Crystals of space group P3m1: elastic constant C11, volume per atom and formation energy

Listed below are 8 crystals of space group P3m1, each with its elastic constant C11, volume per atom and formation energy, all calculated with r2SCAN as implemented in VASP.

```
crystal   C11 (GPa)  volume per atom (Å³)  formation energy (eV/atom)
ScAlGaN3     483.23                  9.71                       -1.24
Cd4SeS3       81.21                 26.29                       -0.78
Al3P2N       176.84                 16.84                       -0.73
Ga3P2N       180.51                 17.21                       -0.33
B3P2N        374.28                  9.79                       -0.32
Hg2SeS        72.56                 27.91                       -0.21
In3P2N       128.37                 22.18                       -0.12
TiWSiC3      352.70                 12.13                        0.03
```

The table shows a broad inverse tendency: where the volume per atom is larger, the elastic constant C11 is usually lower. One departure concerns Ga3P2N and Al3P2N. With a volume per atom of 17.21 Å³, Ga3P2N exceeds Al3P2N (16.84 Å³), while its elastic constant C11, at 180.51 GPa, is higher than that of Al3P2N, at 176.84 GPa. Of the crystals listed, ScAlGaN3 has the highest elastic constant C11, at 483.23 GPa, and Hg2SeS the lowest elastic constant C11, at 72.56 GPa.